Maximum atomic spin moment, change in volume per atom and density of states near the Fermi level calculated for point defects in crystals that contain manganese

For 17 point defects in crystals that contain manganese, the maximum atomic spin moment, change in volume per atom and density of states near the Fermi level were computed at the PBEsol level with the unnamed plane-wave code. The results are collected in the table.

```
crystal,crystal structure,defect,max. spin moment of an atom (μB),change in volume (%),DOS within 0.4 eV of the Fermi level (states/eV per atom)
CsMn2P2,I4/mmm,"K-doped, cell of 25 atoms",1.668,-1.54,0.7
MnNi9Pt2,Cmmm,"Cu-doped, cell of 24 atoms",3.074,-1.48,1.3
MnCu2SnS4,I-42m,"Ni-doped, cell of 32 atoms",3.655,-0.95,0.3
MnNi,CsCl type,"Fe-doped, cell of 32 atoms",3.423,-0.49,0.9
MnPdGe,P-62m,"Co-doped, cell of 27 atoms",3.438,-0.35,0.5
Mn2Ge,P6_3/mmc,8.33% As,2.117,-0.27,1.0
MgMnMo2N4,P-3m1,"Cu-doped, cell of 32 atoms",1.809,-0.07,0.3
Zr3Mn2Ga6,Pmmn,4.17% Ge,2.009,-0.07,0.5
MnFeCoNi5,P4/mmm,"Zn-doped, cell of 32 atoms",3.015,-0.04,0.9
MnTe,NiAs type,"Li-doped, cell of 36 atoms",3.854,0.38,0.4
MnCo2Si,Heusler,"As-doped, cell of 32 atoms",2.986,0.90,0.4
MnCo2Sn,Heusler,"Bi-doped, cell of 32 atoms",3.205,1.04,0.4
MnFeNi6,Fm-3m,"Pd-doped, cell of 32 atoms",3.120,1.48,0.9
MnNi3,Cu3Au type,"Pd-doped, cell of 32 atoms",3.112,1.54,1.1
MnAlFe2,Heusler,"Mo-doped, cell of 32 atoms",2.094,1.95,0.9
MnCrAs,P4/nmm,"Zn-doped, cell of 24 atoms",2.801,2.12,0.9
MnB2,P6/mmm,"Mg-doped, cell of 24 atoms",2.393,2.38,0.3
```

The largest change in volume per atom in the table is found for Mg-doped MnB2 (2.38 %), the smallest for K-doped CsMn2P2 (−1.54 %). For these crystals, the change in volume per atom cannot be judged from the maximum atomic spin moment, as no clear trend is seen. The maximum atomic spin moment of Cu-doped MnNi9Pt2 (3.074 μB) is nearly the same as that of Pd-doped MnNi3 (3.112 μB), but the change in volume per atom differs clearly: −1.48 % against 1.54 %.